## Table of volume per atom, density and density of states near the Fermi level for crystals of space group I4/mmm

This file holds volume per atom, density and density of states near the Fermi level for 13 crystals of space group I4/mmm. The values come from r2SCAN calculations run in VASP 6.6.1. The mean atomic mass is not a calculated result. It follows from the formula.

```
crystal    mean atomic mass (u)  volume per atom (Å³)  density (g/cm³)  DOS within 0.2 eV of the Fermi level (states/eV per atom)
KN2                          22                  18.2              2.0                                                        0.6
Li3Pd                        32                  14.5              3.6                                                        0.3
K2AgF4                       37                  17.4              3.6                                                        0.4
Nb2V3C5                      40                  10.1              6.5                                                        0.5
NbAl5Ni2                     43                  13.8              5.2                                                        0.3
Al3Ni4                       45                  11.9              6.3                                                        0.6
BaCaPd4P4                    73                  18.1              6.7                                                        0.3
Cr2In                        73                  14.3              8.5                                                        0.8
Al2Pb                        87                  22.0              6.6                                                        0.4
LaRh2Ge2                     98                  18.7              8.7                                                        0.5
SrAg2Sn2                    108                  25.6              7.0                                                        0.3
Sn5Te4                      123                  35.0              5.8                                                        0.4
Rh2IrSn                     129                  15.3             14.0                                                        1.1
```

The highest density belongs to Rh2IrSn (14.0 g/cm³). The lowest density belongs to KN2 (2.0 g/cm³). As a rule of thumb, a higher mean atomic mass comes with a higher density in this table. Some crystals do not follow it.

The trend does not hold for Sn5Te4 and Cr2In. Mean atomic mass: 123 u for Sn5Te4, 73 u for Cr2In. Density: 5.8 g/cm³ for Sn5Te4, 8.5 g/cm³ for Cr2In. So Sn5Te4 has the higher mean atomic mass, but its density is lower. Sn5Te4 has heavier atoms than Cr2In, but a lower density. The atoms in Sn5Te4 are spread over more space: 35.0 Å³ per atom, compared with 14.3 Å³. That accounts for the difference. For the 3 crystals that contain tin, the density averages 8.9 g/cm³. For the remaining crystals it averages 5.8 g/cm³.